**Calculated electron affinity, band gap and ionisation energy for films with (110) faces**

Listed below are 15 films with (110) faces together with their electron affinity, band gap and ionisation energy, as obtained from calculations with PBE+D3(BJ) in CP2K 2026.2.

| crystal | crystal structure | film | electron affinity (eV) | band gap (eV) | ionisation energy (eV) |
|---|---|---|---|---|---|
| CaHF(110) | half-Heusler | 9.5 Å | 0.65 | 4.2 | 4.9 |
| KF(110) | rock salt | 3.8 Å | 1.02 | 4.8 | 5.8 |
| RbKIBr(110) | P4/mmm | 14.1 Å | 1.66 | 4.1 | 5.8 |
| SiC(110) | zinc blende | 6.2 Å, H-capped | 2.46 | 2.7 | 5.2 |
| ZnCdTe2(110) | I-42d | 4.5 Å | 3.08 | 2.3 | 5.4 |
| CuI(110) | zinc blende | 10.6 Å | 3.12 | 1.6 | 4.7 |
| GeSn(110) | zinc blende | 4.3 Å, H-capped | 3.39 | 1.5 | 4.9 |
| AlAs(110) | zinc blende | 8.1 Å | 4.06 | 1.2 | 5.2 |
| InP(110) | zinc blende | 12.6 Å | 4.23 | 1.1 | 5.3 |
| GaP(110) | – | 10 Å, P at the surface | 4.29 | 1.0 | 5.3 |
| InAs(110) | zinc blende | 12.9 Å | 4.32 | 0.5 | 4.8 |
| ZnCdTeS(110) | – | 9 Å, S at the surface | 4.38 | 1.1 | 5.4 |
| SiO2(110) | rutile | 8.9 Å | 4.43 | 3.4 | 7.9 |
| LiGaO2(110) | P4/mmm | 6.4 Å | 5.21 | 0.5 | 5.7 |
| In2Si2O7(110) | C2/m | 15.4 Å | 5.26 | 2.1 | 7.4 |

The data suggest an inverse link between band gap and electron affinity, in the sense that a smaller electron affinity is mostly found together with a larger band gap. The trend does not hold for all pairs. The band gap of SiO2(110) is larger than that of GeSn(110) (3.4 eV against 1.5 eV), but its electron affinity is larger (4.43 eV against 3.39 eV).